For this table I ran SevenNet with SevenNet-l3i5+D3(BJ) on 9 sulfur-doped crystals and took their distance to the site's neighbours and change in volume per atom from the output.

```
crystal   crystal structure                     defect  mean distance to neighbours (Å)  change in volume (%)
BiI                    C2/m  S-doped, cell of 24 atoms                            2.657                -2.370
Cs4ZnCl6              Im-3m  S-doped, cell of 33 atoms                            2.301                -0.135
LaBN2                   P-1  S-doped, cell of 24 atoms                            1.847                 3.174
HfTiCl8                  P2  S-doped, cell of 30 atoms                            2.391                -1.014
GaIn3Se4               P3m1  S-doped, cell of 32 atoms                            2.527                -0.782
Li3Bi                 Fm-3m  S-doped, cell of 32 atoms                            2.620                -2.115
Bi2SeO2              I4/mmm  S-doped, cell of 25 atoms                            3.515                -0.874
MoSe2              P6_3/mmc  S-doped, cell of 24 atoms                            2.428                -0.920
NaBiF4                 R-3m  S-doped, cell of 24 atoms                            2.670                 5.471
```

The spread in change in volume per atom is set by S-doped NaBiF4, at 5.471 %, and S-doped BiI, at -2.370 %. I looked for a trend between change in volume per atom and distance to the site's neighbours, but the values look scattered.